Calculations with r2SCAN in VASP gave the minimum direct gap and effective electron mass of 7 crystals that contain titanium. These values are collected in the table. Mean atomic mass depends only on the formula. It is not a result of the calculations.

\begin{tabular}{lrrr}
\hline
crystal & minimum direct gap (eV) & mean atomic mass (u) & electron mass (mₑ) \\
\hline
Ba2Ti3PbO9 (P-3m1) & 2.469 & 51.3 & 0.67 \\
HfTiSi2O8 (Pmmm) & 1.960 & 34.2 & 0.90 \\
Ti2Sb2O7 (Fd-3m) & 2.200 & 41.0 & 0.74 \\
CaTiO3 (Pnma) & 2.842 & 27.2 & 0.77 \\
BaTiPb2O6 (P4mm) & 1.326 & 69.6 & 0.25 \\
TiCdN2 (P3m1) & 0.944 & 47.1 & 0.29 \\
ZrTiPb2O6 (R3m) & 3.158 & 64.9 & 1.34 \\
\hline
\end{tabular}

The minimum direct gap tends to follow the effective electron mass. It is mostly larger where the effective electron mass is larger. Check HfTiSi2O8 and Ba2Ti3PbO9 for yourself. HfTiSi2O8 has the larger effective electron mass (0.90 mₑ, against 0.67 mₑ for Ba2Ti3PbO9), yet its minimum direct gap (1.960 eV) is smaller than that of Ba2Ti3PbO9 (2.469 eV). For ZrTiPb2O6, the effective electron mass is 1.34 mₑ. No other crystal here reaches that. At the other end stands BaTiPb2O6, with 0.25 mₑ.